Using PET-MAD-S 1.6 calculations run in UPET 0.3.1, the maximum zone-centre phonon frequency without LO shift, Poisson's ratio and density were determined for 11 crystals that contain sulfur. The results are shown below. Of the quantities in the table, the mean atomic mass is the one that follows from the formula rather than from a calculation.

```
crystal     structure  max. phonon at Γ, no LO shift (cm⁻¹)  mean atomic mass (u)  Poisson's ratio  density (g/cm³)
Na2CdSiS4       I-42m                                   519                 39.34            0.401             2.70
MgZn2Hg3S6       P3m1                                   384                 79.10            0.359             5.65
Mg5SeS4           R3m                                   408                 32.87            0.341             2.33
Ta2S5          I4/mmm                                   523                 74.60            0.339             3.67
HfWS4              Pc                                   443                 81.76            0.330             7.19
BaBeS4         P2_1/c                                   455                 45.76            0.305             3.45
Cd6Te3Se2S       C2/m                                   183                103.94            0.300             6.90
Pb2SeS         P4/mmm                                    77                131.36            0.293             7.75
Ga2CuPS2        I-4m2                                   372                 49.68            0.288             4.29
Ba3SeS2         P-6m2                                   242                 92.51            0.273             4.50
In2TeS         Pmn2_1                                   304                 97.32            0.236             5.51
```

On the whole, the maximum zone-centre phonon frequency without LO shift follows the Poisson's ratio, with crystals of higher Poisson's ratio mostly showing a higher maximum zone-centre phonon frequency without LO shift. Comparing MgZn2Hg3S6 with BaBeS4 shows a departure from the tendency: MgZn2Hg3S6 has the higher Poisson's ratio (0.359 versus 0.305) but the lower maximum zone-centre phonon frequency without LO shift (384 cm⁻¹ versus 455 cm⁻¹).

For BaBeS4 and Cd6Te3Se2S, the Poisson's ratio takes almost the same value (0.305 and 0.300), whereas the maximum zone-centre phonon frequency without LO shift clearly does not (455 cm⁻¹ and 183 cm⁻¹). Among all entries, the highest Poisson's ratio is found for Na2CdSiS4 and the lowest Poisson's ratio for In2TeS, with values of 0.401 and 0.236 respectively.

These calculations do not settle whether every crystal listed can be made, and some of them have so far existed only on paper.